## Density, mean nearest-neighbour distance and formation energy of crystals that contain sulfur

Using UPET with PET-OMat-S, we obtained the density, mean nearest-neighbour distance and formation energy of 14 crystals that contain sulfur, listed in the table below.

| crystal | density (g/cm³) | mean nearest-neighbour distance (Å) | formation energy (eV/atom) |
|---|---|---|---|
| ZrPbS3 (Pnma) | 5.23 | 2.593 | -1.156 |
| LiTaS2 (P6_3/mmc) | 5.56 | 2.328 | -1.056 |
| Sc2GeTe2S2 (Imm2) | 4.51 | 2.598 | -1.011 |
| MgZn3SeS3 (Pm) | 3.78 | 2.391 | -0.926 |
| MgZn2CdSe2S2 (Cm) | 4.21 | 2.436 | -0.859 |
| HfVS4 (P-4m2) | 5.24 | 2.451 | -0.857 |
| Cr2S3 (R-3) | 3.90 | 2.389 | -0.706 |
| ZnCd3Se2S2 (Fmm2) | 4.93 | 2.487 | -0.656 |
| AlInCdTe2S2 (C2) | 4.47 | 2.469 | -0.598 |
| ZnCu2GeS4 (Pmn2_1) | 4.29 | 2.289 | -0.458 |
| MgCdHg2Te3S (Amm2) | 5.94 | 2.706 | -0.424 |
| Sn4Te3S (Pm-3m) | 5.95 | 3.143 | -0.272 |
| Ge2SnTe2S (Cm) | 5.50 | 2.710 | -0.195 |
| Ge4Te2SeS (C2/m) | 5.62 | 2.834 | -0.118 |

Of all entries, Sn4Te3S has the highest density, 5.95 g/cm³, and MgZn3SeS3 the lowest, 3.78 g/cm³. The table shows a tendency for the mean nearest-neighbour distance to rise along with the density. An exception appears between LiTaS2 (density 5.56 g/cm³, mean nearest-neighbour distance 2.328 Å) and Sc2GeTe2S2 (density 4.51 g/cm³, mean nearest-neighbour distance 2.598 Å). The density is higher for LiTaS2, but its mean nearest-neighbour distance is smaller. The 4 crystals that contain zinc have a mean density of 4.30 g/cm³, the others one of 5.19 g/cm³. With densities of 5.56 g/cm³ and 5.62 g/cm³, LiTaS2 and Ge4Te2SeS are close in density. Their mean nearest-neighbour distances differ clearly, at 2.328 Å and 2.834 Å.